Values of median optical transition energy, extinction coefficient at 193 nm, minimum direct gap and onset of strong absorption for 6 crystals of space group P-3m1 follow. They were calculated with PBEsol in VASP.

| crystal | median optical transition energy (eV) | extinction coefficient at 193 nm | minimum direct gap (eV) | onset of absorption above 10 per μm (eV) |
|---|---|---|---|---|
| Y2Se3 | 4.3 | 2.209 | 1.499 | 2.142 |
| Al7InN8 | 8.4 | 1.278 | 3.789 | 4.881 |
| BaHfAs2O8 | 9.1 | 0.984 | 3.803 | 4.894 |
| LaLuAl2O6 | 9.6 | 0.906 | 3.632 | 4.628 |
| BaHfSb2O8 | 7.6 | 0.870 | 2.409 | 3.454 |
| BaHfP2O8 | 10.7 | 0.544 | 4.553 | 5.375 |

Sorted by minimum direct gap, the crystals stand in the same order as sorted by onset of strong absorption, without exception.